Density and volume per atom of crystals that contain selenium

We calculate the density and volume per atom of 9 crystals that contain selenium with PBEsol+D3(BJ), running SIESTA, and collect the results in this table. The calculations do not produce the mean atomic mass. We compute it from the formula.

| crystal | structure | density (g/cm³) | volume per atom (Å³) | mean atomic mass (u) |
|---|---|---|---|---|
| K2Se | antifluorite | 2.50 | 34.8 | 52 |
| Ca2TeSe | P4/mmm | 4.36 | 27.3 | 72 |
| Cd2HgSe3 | P3m1 | 6.72 | 27.3 | 110 |
| CdHgSeS | P3m1 | 6.63 | 26.5 | 106 |
| MgSe | P6_3mc | 3.31 | 25.9 | 52 |
| CaSe | rock salt | 4.05 | 24.4 | 60 |
| Na4Mg2SeS3 | Fmm2 | 2.15 | 24.4 | 32 |
| Ga2SeS | R3m | 4.69 | 22.2 | 63 |
| Zn2SeS | P-4m2 | 4.84 | 20.7 | 60 |

Na4Mg2SeS3 shows the lowest density (2.15 g/cm³), while Cd2HgSe3 shows the highest (6.72 g/cm³). A higher mean atomic mass generally goes with a higher density in this table.

Compare Ca2TeSe with Zn2SeS: Ca2TeSe has a higher mean atomic mass (72 u against 60 u), and still its density is lower (4.36 g/cm³ against 4.84 g/cm³). Although its atoms are heavier, Ca2TeSe is less dense than Zn2SeS, because each atom takes up more room: 27.3 Å³ against 20.7 Å³.